Crystals of four elements: density and volume per atom

Below are the calculated density and volume per atom of 12 crystals of four elements. The calculations used PBEsol as implemented in VASP. The mean atomic mass in the table comes from the formula of each crystal rather than from the calculations.

| crystal | structure | density (g/cm³) | mean atomic mass (u) | volume per atom (Å³) |
|---|---|---|---|---|
| Nb5TeSeS2 | Cm | 7.5 | 81.69 | 17.976 |
| TaNbV2P4 | Cm | 7.3 | 62.45 | 14.267 |
| AlGa3SbP3 | Pmm2 | 4.2 | 56.35 | 22.104 |
| Zn2GeSnAs4 | I-42m | 5.4 | 77.72 | 23.693 |
| La2YAlO6 | R-3 | 6.3 | 48.97 | 12.863 |
| PdPtSe2S2 | P2_1/c | 6.9 | 87.26 | 20.909 |
| BaWMoO6 | P312 | 6.2 | 57.01 | 15.192 |
| BeSnPbSe3 | P3m1 | 6.4 | 95.31 | 24.820 |
| TaNbSi3C5 | P3m1 | 5.9 | 41.82 | 11.754 |
| ZrHfTa2Si2 | Fmm2 | 11.2 | 114.63 | 16.945 |
| TiNbSi2C4 | P3m1 | 4.3 | 30.62 | 11.857 |
| Si5Ge4Pb3C4 | Pm | 6.6 | 68.79 | 17.424 |

In volume per atom, the table spans from TaNbSi3C5, at 11.754 Å³, up to BeSnPbSe3, at 24.820 Å³. There is a general tendency for a larger volume per atom to go with a higher mean atomic mass. The tendency does not hold for AlGa3SbP3 and ZrHfTa2Si2. Although the volume per atom of AlGa3SbP3 is larger (22.104 Å³ compared with 16.945 Å³), its mean atomic mass of 56.35 u is lower than the 114.63 u of ZrHfTa2Si2. The comparison of Zn2GeSnAs4 with PdPtSe2S2 also runs against the tendency. The volume per atom of Zn2GeSnAs4 is larger (23.693 Å³ versus 20.909 Å³), but its mean atomic mass is lower (77.72 u versus 87.26 u).